The table below lists the effective electron mass, volume per atom and density of 7 crystals that contain sulfur, all calculated with N12 in VASP.

```
crystal    structure  electron mass (mₑ)  volume per atom (Å³)  density (g/cm³)
AlAgSiS4         I-4               0.431                  21.5             3.21
AlAuS2         I-42d               0.204                  20.3             5.89
LiCu2SbS4      I-42m               0.201                  19.7             4.05
Al2AgAuS4        I-4               0.233                  20.4             4.95
CaS2            Immm               0.348                  22.6             2.55
MgHgS2          R-3m               0.292                  23.6             5.08
NaCu2SbS4      I-42m               0.209                  21.3             3.91
```

On the whole, crystals with a larger volume per atom also have a larger effective electron mass, though the trend is not strict. Comparing MgHgS2 and AlAgSiS4 shows an exception. The volume per atom is larger for MgHgS2 (23.6 Å³) than for AlAgSiS4 (21.5 Å³). The effective electron mass, however, is smaller for MgHgS2 (0.292 mₑ) than for AlAgSiS4 (0.431 mₑ).